Crystals that contain niobium, calculated Drude plasma energy, formation energy and basal-plane product of resistivity and mean free path

Listed below are 8 crystals that contain niobium with their Drude plasma energy, formation energy and basal-plane product of resistivity and mean free path, as computed with PBEsol in GPAW. The mean atomic mass is not a result of the calculations. It follows from the chemical formula.

```
crystal           Drude plasma energy (eV)  mean atomic mass (u)  formation energy (eV/atom)  basal-plane product of resistivity and mean free path (×10⁻¹⁶ Ω m²)
NbVBC (R3m)                           4.24                 41.67                      −0.506                                                                 11.1
NbAlCo2 (P4/mmm)                      5.28                 59.44                      −0.376                                                                  8.1
NbV3 (P4/mmm)                         7.51                 61.43                       0.056                                                                  3.9
TiNbGe2 (R-3m)                        3.71                 71.51                      −0.362                                                                 12.5
NbAlCuAg (P4mm)                       4.85                 72.83                      −0.117                                                                 12.0
TaNbC2 (R3m)                          5.48                 74.47                      −0.013                                                                 10.5
NbMo2 (I4/mmm)                        7.45                 94.94                      −0.112                                                                  7.6
HfNbN (P3m1)                          2.64                 95.13                      −1.198                                                                 32.9
```

The Drude plasma energy ranges from 2.64 eV for HfNbN to 7.51 eV for NbV3. In general, the basal-plane product of resistivity and mean free path is smaller where the Drude plasma energy is higher. Although NbAlCuAg has a higher Drude plasma energy than NbVBC (4.85 eV and 4.24 eV), its basal-plane product of resistivity and mean free path of 12.0 ×10⁻¹⁶ Ω m² is larger than the 11.1 ×10⁻¹⁶ Ω m² of NbVBC.